### Computed volumes per atom of crystals that contain sulfur

We calculated volumes per atom for 8 crystals that contain sulfur with PBE in VASP, and the results are collected in the table below. Unlike the other columns, mean atomic mass follows from the chemical formula alone.

| crystal | structure | volume per atom (Å³) | mean atomic mass (u) |
|---|---|---|---|
| Hf2SeS3 | P-3m1 | 19.5 | 88.69 |
| BaS | CsCl type | 28.9 | 84.70 |
| Zr3MoS | P4mm | 20.3 | 80.34 |
| Zn3Cd2S5 | P1 | 22.5 | 58.13 |
| SnS4 | Im-3m | 23.2 | 49.39 |
| TiSnS4 | P6/mmm | 18.2 | 49.14 |
| Si3S2 | R-3m | 18.5 | 29.68 |
| BeS4 | Cmmm | 27.3 | 27.45 |

For volume per atom, the range runs from 18.2 Å³ for TiSnS4 up to 28.9 Å³ for BaS. We could not find any clear link between mean atomic mass and volume per atom in these results. Close mean atomic mass values do not guarantee close volume per atom values. SnS4 and TiSnS4 sit at 49.39 u and 49.14 u for mean atomic mass, but at 23.2 Å³ and 18.2 Å³ for volume per atom.